The table below lists the volume per atom, minimum direct gap and density of 10 crystals of space group R3m, all calculated with PBE in ABINIT.

| crystal | volume per atom (Å³) | minimum direct gap (eV) | density (g/cm³) |
|---|---|---|---|
| Al2O3 | 9.322 | 4.0 | 3.6 |
| Mg2AsBr | 29.948 | 0.2 | 2.8 |
| Zn2TeSe | 26.591 | 0.5 | 5.3 |
| AlBP2 | 16.197 | 1.4 | 2.6 |
| Ga2O3 | 10.662 | 1.7 | 5.8 |
| ScBN2 | 10.074 | 2.6 | 3.5 |
| KNO3 | 16.720 | 3.0 | 2.0 |
| Al2SbP | 25.236 | 0.4 | 3.4 |
| CsNbO3 | 15.960 | 3.7 | 5.7 |
| ZnCdTe2 | 32.855 | 0.6 | 5.5 |

- For minimum direct gap, the extremes are Al2O3 (4.0 eV), with the largest value, and Mg2AsBr (0.2 eV), with the smallest value.
- On the whole, volume per atom and minimum direct gap pull in opposite directions here: where the volume per atom is larger, the minimum direct gap is usually smaller.
- Exceptions exist. For KNO3, the volume per atom is 16.720 Å³ and the minimum direct gap 3.0 eV, for Ga2O3 they are 10.662 Å³ and 1.7 eV, so the volume per atom of KNO3 is larger while its minimum direct gap is larger.
- The volume per atom of AlBP2 is 16.197 Å³, almost the same as the 15.960 Å³ of CsNbO3. Their minimum direct gap values are clearly apart, though, at 1.4 eV and 3.7 eV.